Effective electron mass and formation energy of crystals of four elements

We calculated the effective electron mass and formation energy of 12 crystals of four elements at the PBE level with the unnamed code. The values are listed in the table below.

```
crystal               electron mass (mₑ)  formation energy (eV/atom)
TaBiP4O10 (Pc)                       1.8                       -1.67
BaSrZr2O6 (Pm)                       0.6                       -3.26
Ba3SrZr4O12 (Im-3m)                  0.5                       -3.27
Sr3Zr2SnO9 (Cmmm)                    0.5                       -2.89
Li2Nb2PbO7 (I4/mmm)                  0.5                       -2.32
Y2Sc3Al3N8 (Pmm2)                    0.3                       -1.37
Mg3AlGaO6 (R3m)                      0.3                       -2.44
Na4CaTe2Cl2 (I4/mmm)                 0.3                       -1.37
AlGa2InO6 (Cm)                       0.3                       -2.01
Cs2Ge2I3Cl3 (P-4m2)                  0.2                       -1.11
Mg3Cd2Te3Se2 (Cm)                    0.1                       -0.81
Zn3CdTe2Se2 (Cmm2)                   0.1                       -0.55
```

In most cases, a crystal whose formation energy is higher has an effective electron mass that is smaller. TaBiP4O10 and Ba3SrZr4O12 depart from this trend: TaBiP4O10 has the higher formation energy (-1.67 eV/atom against -3.27 eV/atom), yet its effective electron mass is larger (1.8 mₑ against 0.5 mₑ).

The values of formation energy span the interval between -3.27 eV/atom, for Ba3SrZr4O12, and -0.55 eV/atom, for Zn3CdTe2Se2. The mean formation energy is -3.14 eV/atom for the 3 crystals that contain zirconium and -1.52 eV/atom for those that do not.